Listed are 12 point defects in crystals that contain nitrogen with their change in volume per atom and distance to the site's neighbours, all calculated with PBEsol as implemented in VASP.

```
crystal    crystal structure                      defect  change in volume (%)  mean distance to neighbours (Å)
YSc2N3                  P2/m                    16.7% Ge                 12.06                            2.733
In6As3P2N               P3m1                    11.1% Ge                 −0.14                            2.578
Hf5CN4                  Immm                    12.5% Cl                  4.92                            2.519
AgNO3                    R3c                    12.5% Cd                 −0.35                            2.314
Ti4CN3                 Pm-3m   S-doped, cell of 32 atoms                  3.29                            2.294
NbN                NiAs type   C-doped, cell of 36 atoms                  0.22                            2.186
NbVN2                  P-6m2                      25% Ta                  0.10                            2.186
GaIn5N6                 P31m  Mg-doped, cell of 36 atoms                 −0.89                            2.122
ZrWN2                  P-6m2                      25% Sn                  1.38                            2.097
ZrTiVN3                 P3m1   C-doped, cell of 24 atoms                  0.54                            2.057
RuWN                  P4/nmm                     12.5% C                  0.74                            2.049
Si3N4                 P6_3/m   O-doped, cell of 42 atoms                  0.36                            1.802
```

The distance to the site's neighbours and the change in volume per atom show no clear relation in this table. The distances to the site's neighbours span 1.802 Å (O-doped Si3N4) to 2.733 Å (YSc2N3 with 16.7% Ge).